Calculated values of maximum gap near the Fermi level, change in volume per atom, distance to the site's neighbours and maximum atomic spin moment for oxygen-doped crystals

Using VASP, we computed the maximum gap near the Fermi level, change in volume per atom, distance to the site's neighbours and maximum atomic spin moment of 12 oxygen-doped crystals at the PBEsol level. The results are listed in the table.

```
crystal   crystal structure                                                            defect  max. gap near the Fermi level (eV)  change in volume (%)  mean distance to neighbours (Å)  max. spin moment of an atom (μB)
KCl               CsCl type                                         O-doped, cell of 32 atoms                                 3.8                 -1.69                            3.133                             0.722
K2BrCl                 R-3m                                         O-doped, cell of 28 atoms                                 3.2                 -2.18                            2.973                             0.731
PbF2                   R-3m  O-doped, −3% biaxial strain in the (111) plane, cell of 24 atoms                                 3.4                 -0.71                            2.733                             0.382
BaSrI2F2             P2_1/m                                         O-doped, cell of 24 atoms                                 2.9                 -1.03                            2.654                             0.513
SrCdF4                 R-3m                                         O-doped, cell of 24 atoms                                 3.3                  0.63                            2.444                             0.666
MgF2                   Pa-3                                         O-doped, cell of 24 atoms                                 4.6                  0.59                            2.041                             0.698
LiAgCl2                 R3m                                         O-doped, cell of 28 atoms                                 2.3                 -4.82                            1.901                             0.185
SrSi6N8                Imm2                                         O-doped, cell of 30 atoms                                 2.3                 -0.04                            1.845                             0.101
TiSi5N8                  Pm                                         O-doped, cell of 28 atoms                                 2.2                  0.51                            1.821                             0.434
Si2SnN4                  Cc                                         O-doped, cell of 28 atoms                                 1.0                  0.46                            1.721                             0.258
B6PN5                    R3                                         O-doped, cell of 48 atoms                                 2.8                  1.13                            1.695                             0.366
CuCSN                P6_3mc                                         O-doped, cell of 32 atoms                                 1.4                 -0.30                            1.211                             0.267
```

For the majority of entries, a crystal whose maximum gap near the Fermi level is larger than that of another also has a larger distance to the site's neighbours. For O-doped MgF2 and O-doped K2BrCl the trend is reversed: O-doped MgF2 has the larger maximum gap near the Fermi level of the two (4.6 eV against 3.2 eV), while its distance to the site's neighbours is smaller (2.041 Å against 2.973 Å). Another deviation is found when O-doped B6PN5 is compared with O-doped TiSi5N8. The larger maximum gap near the Fermi level belongs to O-doped B6PN5 (2.8 eV, compared with 2.2 eV for O-doped TiSi5N8), but the distance to the site's neighbours of O-doped B6PN5, 1.695 Å, is smaller than that of O-doped TiSi5N8, 1.821 Å.